## A survey of band gap and density in crystals of space group Amm2 that contain lead

The table below lists the calculated band gap and density of 7 crystals of space group Amm2 that contain lead, obtained with AM05 in VASP.

| crystal | band gap (eV) | density (g/cm³) |
|---|---|---|
| NbGaPb2O6 | 2.14 | 8.759 |
| NbInPb2O6 | 2.80 | 8.233 |
| BaSn2PbO6 | 1.26 | 8.066 |
| ScNbPb2O6 | 2.77 | 7.779 |
| InTlPb2I6 | 1.91 | 6.031 |
| Si5Pb3 | 0.00 | 5.902 |
| TiSnPb2S6 | 0.98 | 4.532 |

Of all entries, NbInPb2O6 shows the largest band gap, 2.80 eV, and Si5Pb3 the smallest, 0.00 eV. Broadly, crystals with a higher density also tend to have a larger band gap. NbGaPb2O6 does not fit this tendency: its density is higher than that of NbInPb2O6 (8.759 g/cm³ against 8.233 g/cm³), yet its band gap is smaller (2.14 eV against 2.80 eV).